This table summarises the volume per atom, shear modulus and longitudinal speed of sound of 13 crystals of space group P6_3/mmc that contain arsenic. The values are not measured but were calculated with PET-OMAD-S in UPET.

| crystal | volume per atom (Å³) | shear modulus (GPa) | longitudinal speed of sound (km/s) |
|---|---|---|---|
| K3As | 36.5 | 6.55 | 3.2 |
| KHgAs | 29.4 | 17.38 | 3.0 |
| BaAuAs | 26.7 | 31.08 | 3.4 |
| SrAl2As2 | 24.4 | 39.58 | 5.2 |
| Li3As | 15.7 | 30.02 | 5.4 |
| Nb2AsC | 14.1 | 117.26 | 6.7 |
| Nb2SiAs | 17.2 | 72.24 | 5.9 |
| Ag3As | 18.2 | 12.43 | 3.4 |
| BaAgAs | 26.9 | 29.32 | 3.7 |
| BaLiAs | 26.5 | 25.93 | 3.9 |
| Li2CuAs | 14.6 | 38.39 | 4.9 |
| KZnAs | 25.8 | 23.06 | 4.2 |
| Na3As | 24.9 | 13.91 | 4.1 |

A larger volume per atom is, for the most part, accompanied by a lower longitudinal speed of sound. KZnAs departs from this tendency. Its volume per atom is larger than that of Ag3As (25.8 Å³ against 18.2 Å³), yet its longitudinal speed of sound is higher (4.2 km/s against 3.4 km/s). Of the crystals listed, Nb2AsC has the highest longitudinal speed of sound, at 6.7 km/s, and KHgAs the lowest longitudinal speed of sound, at 3.0 km/s. Of the crystals in the table, 3 contain potassium. Their mean longitudinal speed of sound is 3.5 km/s, while that of the remaining crystals is 4.7 km/s.